**Distance to the site's neighbours and change in volume per atom of point defects in crystals that contain selenium**

For 7 point defects in crystals that contain selenium we have calculated the distance to the site's neighbours and change in volume per atom with PBE+D3(BJ), using VASP, and the results are collected in the following table.

| crystal | crystal structure | defect | mean distance to neighbours (Å) | change in volume (%) |
|---|---|---|---|---|
| TaSe2 | CdI2 type | 25% P, −2.25% biaxial strain in the (0001) plane | 2.47 | -4.12 |
| HfTiSe2S2 | P-3m1 | Ta-doped, cell of 24 atoms | 2.59 | -2.05 |
| Ga3InTe2Se2 | P3m1 | 25% As | 2.46 | -1.91 |
| Bi2Se3 | Pnma | 6.25% Cr | 2.86 | -1.21 |
| MoSeS | R3m | 14.3% Cl | 2.49 | -0.87 |
| ZrSe2 | CdI2 type | 11.1% Lu, +0.75% biaxial strain in the (0001) plane | 2.77 | -0.13 |
| BiSbTe2Se | R3m | 14.3% Sn | 3.09 | -0.09 |

The distance to the site's neighbours is largest for BiSbTe2Se with 14.3% Sn, where it reaches 3.09 Å, and smallest for Ga3InTe2Se2 with 25% As, where it comes to 2.46 Å. The table suggests that the distance to the site's neighbours generally follows the change in volume per atom: crystals whose change in volume per atom is larger mostly have a distance to the site's neighbours that is larger too. Looking closely, Ga3InTe2Se2 with 25% As and TaSe2 with 25% P do not fit the pattern. The change in volume per atom is -1.91 % for Ga3InTe2Se2 with 25% As and -4.12 % for TaSe2 with 25% P, while the distance to the site's neighbours is 2.46 Å for Ga3InTe2Se2 with 25% As and 2.47 Å for TaSe2 with 25% P, so the distance to the site's neighbours of Ga3InTe2Se2 with 25% As is smaller.